# Crystals that contain lead and their density, mean nearest-neighbour distance and formation energy

We use SIESTA with PBEsol to calculate the density, mean nearest-neighbour distance and formation energy of 9 crystals that contain lead. The table shows the results. The mean atomic mass does not come from the calculations. It follows directly from the chemical formula.

| crystal | density (g/cm³) | mean atomic mass (u) | mean nearest-neighbour distance (Å) | formation energy (eV/atom) |
|---|---|---|---|---|
| Si5PbC6 (P31m) | 5.0 | 35 | 1.9195 | 0.105 |
| BaSrPb2S6 (I-42m) | 4.9 | 83 | 2.6209 | -1.069 |
| SiGe2Pb (Cm) | 5.9 | 95 | 2.4959 | 0.234 |
| YPb3S4 (Pm-3m) | 7.0 | 105 | 2.9215 | -0.922 |
| SrPbP (P-6m2) | 6.3 | 109 | 3.0307 | -0.499 |
| Ca2Ge3Pb3 (P-4m2) | 7.7 | 115 | 3.2212 | -0.301 |
| ZnPb2TeSe2 (Immm) | 7.9 | 128 | 2.8848 | -0.400 |
| AuSn2Pb2 (Ccc2) | 10.4 | 170 | 2.9161 | -0.039 |
| ZnPb3 (Fm-3m) | 10.5 | 172 | 3.2831 | 0.166 |

As a rule, the table shows a higher mean atomic mass for crystals whose mean nearest-neighbour distance is larger. YPb3S4 does not follow this trend. Its mean nearest-neighbour distance is larger than that of ZnPb2TeSe2 (2.9215 Å against 2.8848 Å), but its mean atomic mass is lower (105 u against 128 u). At 3.2831 Å, the mean nearest-neighbour distance of ZnPb3 is the largest mean nearest-neighbour distance in the table. The smallest mean nearest-neighbour distance belongs to Si5PbC6, with 1.9195 Å. With a mean nearest-neighbour distance of 2.9215 Å for YPb3S4 and 2.9161 Å for AuSn2Pb2, the two crystals are almost equal in this respect, yet the mean atomic mass is 105 u for YPb3S4 and 170 u for AuSn2Pb2.